This entry collects minimum direct gap and electron affinity of 9 films that contain oxygen. We calculated everything with PBE+D3(BJ), using CP2K. Before these calculations, all structures had been relaxed with PBE.

```
crystal         crystal structure    film  minimum direct gap (eV)  electron affinity (eV)
LiAlO2(11-20)                R-3m   5.7 Å                     3.52                    2.47
LaLuO3(100)                  Pnma  12.0 Å                     3.12                    2.13
SnSiO4(100)                  P2_1   4.6 Å                     2.84                    5.19
Mg2ZnO3(100)                 C2/m  19.2 Å                     2.53                    2.87
MgSiO3(001)                  C2/m  11.1 Å                     2.44                    3.75
Mg3Zn2O5(010)                Immm   4.3 Å                     2.27                    2.95
La4S5O(010)                    Cm   6.4 Å                     2.07                    2.42
LaCuSO(100)                P4/nmm   8.0 Å                     1.93                    2.23
MgZn5O6(10-10)               P31m  14.8 Å                     1.35                    4.95
```

The minimum direct gap of LiAlO2(11-20) is largest in the table at 3.52 eV, while that of MgZn5O6(10-10) is smallest at 1.35 eV. There is no obvious pattern linking minimum direct gap to electron affinity among these crystals. Splitting the table: the 3 crystals that contain zinc average 2.05 eV in minimum direct gap, the rest 2.65 eV.